## Indium-doped crystals: substitution energy and change in volume per atom

For 10 indium-doped crystals we list here the substitution energy and change in volume per atom, which were obtained from calculations with r2SCAN, carried out in GPAW.

| crystal | crystal structure | defect | substitution energy (eV) | change in volume (%) |
|---|---|---|---|---|
| ZrHfGe2O8 | I-4 | In-doped, cell of 24 atoms | 2.83 | 3.8 |
| MgZn2O3 | R3 | In-doped, cell of 24 atoms | 1.37 | 3.7 |
| CaSi2 | R-3m | In-doped, cell of 24 atoms | 0.47 | 3.0 |
| HfZn2 | cubic Laves | In-doped, cell of 24 atoms | 0.18 | 2.1 |
| PtSnSe4 | Imma | In-doped, cell of 24 atoms | 0.21 | 1.5 |
| Al5As4P | R3m | In-doped, cell of 30 atoms | 0.60 | 1.4 |
| AlGa2As3 | P6_3mc | In-doped, cell of 36 atoms | 0.23 | 1.2 |
| Si7Ge2C3 | Cm | In-doped, cell of 36 atoms | 1.24 | 1.0 |
| SnPb3S4 | P4/mmm | In-doped, cell of 32 atoms | -0.01 | -0.5 |
| Ge2SnTe3 | Cm | In-doped, cell of 24 atoms | -0.09 | -1.2 |

- Of the crystals listed, In-doped ZrHfGe2O8 has the largest change in volume per atom, 3.8 %, and In-doped Ge2SnTe3 the smallest, at -1.2 %.
- The change in volume per atom and the substitution energy tend to go together: where the change in volume per atom is larger, the substitution energy is mostly higher as well.
- A departure from this tendency is seen for In-doped HfZn2 and In-doped Si7Ge2C3. Of the two, In-doped HfZn2 has the larger change in volume per atom, 2.1 % compared with 1.0 %, whereas its substitution energy, 0.18 eV, is lower than the 1.24 eV of In-doped Si7Ge2C3.
- Grouping the crystals shows a mean change in volume per atom of -0.1 % for the 3 that contain tin, set against 2.3 % for all the others.

Throughout, the defects carry no charge, and their energies are referred to the pure elements as the source and sink of atoms.